**Crystals of space group P4/mmm: Fermi velocity and density of states near the Fermi level**

For 8 crystals of space group P4/mmm, Fermi velocity and density of states near the Fermi level were calculated with WC, using FLEUR. The table gives the results. The crystal structures were relaxed beforehand with r2SCAN. The mean atomic mass is not a calculated result. It follows from the formula.

```
crystal  mean atomic mass (u)  mean Fermi velocity (×10⁵ m/s)  DOS within 0.2 eV of the Fermi level (states/eV per atom)
ZrTaCN                   74.5                             8.7                                                        0.3
SrAgO2                   56.9                             8.0                                                        0.2
Al2CuIr                  77.4                             7.2                                                        0.3
TaAlCu2                  83.8                             5.9                                                        0.5
Al3Co                    35.0                             5.7                                                        0.4
MnGa2                    64.8                             4.2                                                        0.4
MnIn2                    94.9                             3.9                                                        0.8
Mn2FeCo                  56.2                             2.3                                                        1.0
```

1.0 states/eV per atom for Mn2FeCo is the highest density of states near the Fermi level listed. The lowest is 0.2 states/eV per atom, for SrAgO2. The table shows a tendency: a higher Fermi velocity goes mostly with a lower density of states near the Fermi level. The tendency does not always hold. For TaAlCu2, the Fermi velocity is higher than for MnGa2 (5.9 ×10⁵ m/s against 4.2 ×10⁵ m/s), and still its density of states near the Fermi level is higher (0.5 states/eV per atom against 0.4 states/eV per atom). Averaged over the 3 crystals that contain manganese, the density of states near the Fermi level comes to 0.7 states/eV per atom. Over the others it comes to 0.3 states/eV per atom.